## Minimum optical phonon frequency, formation energy and density across a set of crystals that contain indium

The table below lists the calculated minimum optical phonon frequency, formation energy and density of 8 crystals that contain indium, obtained with PET-MAD-S 1.6 in UPET 0.3.1.

| crystal | min. optical phonon at Γ (cm⁻¹) | formation energy (eV/atom) | density (g/cm³) |
|---|---|---|---|
| ScGaIn2N4 (P3m1) | 66.9 | -0.653 | 5.832 |
| InAgB4C4 (P2/m) | 21.0 | 0.210 | 4.835 |
| In4Se3S3 (R32) | 53.3 | -0.688 | 5.489 |
| KInCuS3 (Imm2) | -191.5 | -0.549 | 4.044 |
| Al5InP2N4 (P3m1) | 19.1 | -0.892 | 3.664 |
| CuInS2 (C2/m) | 21.9 | -0.493 | 5.688 |
| GaInSe2 (I222) | -48.6 | -0.512 | 5.447 |
| Al6InAs2N5 (Imm2) | 33.5 | -0.930 | 4.257 |

Of all entries, ScGaIn2N4 shows the highest minimum optical phonon frequency, 66.9 cm⁻¹, and KInCuS3 the lowest, -191.5 cm⁻¹. Looking down the table, the crystals with a higher density mostly show a higher minimum optical phonon frequency as well. Still, there are departures from the trend, such as GaInSe2 and Al6InAs2N5. Here GaInSe2 has the higher density, at 5.447 g/cm³ against 4.257 g/cm³, while its minimum optical phonon frequency is lower, at -48.6 cm⁻¹ against 33.5 cm⁻¹. A word on reading the phonon table: a negative entry is how an imaginary frequency is reported, and it tells us the structure is not stable as given.